## Computed elastic constant C44 and Drude plasma energy across crystals of the Cu3Au type that contain gold

We report the elastic constant C44 and Drude plasma energy of 6 crystals of the Cu3Au type that contain gold, calculated at the PBE level with VASP 6.6.1.

<table>
<tr><th>crystal</th><th>C44 (GPa)</th><th>Drude plasma energy (eV)</th></tr>
<tr><td>AuPd3</td><td>68.4</td><td>6.1</td></tr>
<tr><td>Au3Pd</td><td>31.0</td><td>6.9</td></tr>
<tr><td>Cu3Au</td><td>65.1</td><td>7.3</td></tr>
<tr><td>AuSn3</td><td>12.9</td><td>7.8</td></tr>
<tr><td>Ag3Au</td><td>41.1</td><td>8.2</td></tr>
<tr><td>Zn3Au</td><td>9.6</td><td>9.1</td></tr>
</table>

Across the set, elastic constant C44 spans 9.6 GPa (Zn3Au) to 68.4 GPa (AuPd3). Crystals with a higher Drude plasma energy tend to have a lower elastic constant C44. Compared with Au3Pd, Cu3Au has a higher Drude plasma energy (7.3 eV versus 6.9 eV) and yet a higher elastic constant C44 (65.1 GPa versus 31.0 GPa).